### Minimum direct gap and mean nearest-neighbour distance of single layers

Below are the calculated minimum direct gap and mean nearest-neighbour distance of 11 single layers. The calculations used PBE as implemented in VASP.

| crystal | minimum direct gap (eV) | mean nearest-neighbour distance (Å) |
|---|---|---|
| PbSb2Te4 | 1.067 | 3.109 |
| HgI2 | 1.580 | 3.070 |
| SnCl2 | 3.158 | 2.891 |
| Bi2As2Te2SeS3 | 0.816 | 2.668 |
| Mg2SnTeSe6 | 1.044 | 2.614 |
| ZrHf3S8 | 1.244 | 2.552 |
| Ga2In2Se3S | 1.610 | 2.545 |
| ZrHf2TiS8 | 0.697 | 2.507 |
| Ga2S3 | 0.883 | 2.422 |
| FeCl3 | 0.684 | 2.403 |
| Re2MoSeS5 | 0.534 | 2.393 |

The largest mean nearest-neighbour distance in the table belongs to PbSb2Te4 (3.109 Å), the smallest to Re2MoSeS5 (2.393 Å). As a rule, though not without exceptions, the minimum direct gap is larger for crystals whose mean nearest-neighbour distance is larger. The tendency does not hold for PbSb2Te4 and Ga2In2Se3S. Although the mean nearest-neighbour distance of PbSb2Te4 is larger (3.109 Å compared with 2.545 Å), its minimum direct gap of 1.067 eV is smaller than the 1.610 eV of Ga2In2Se3S.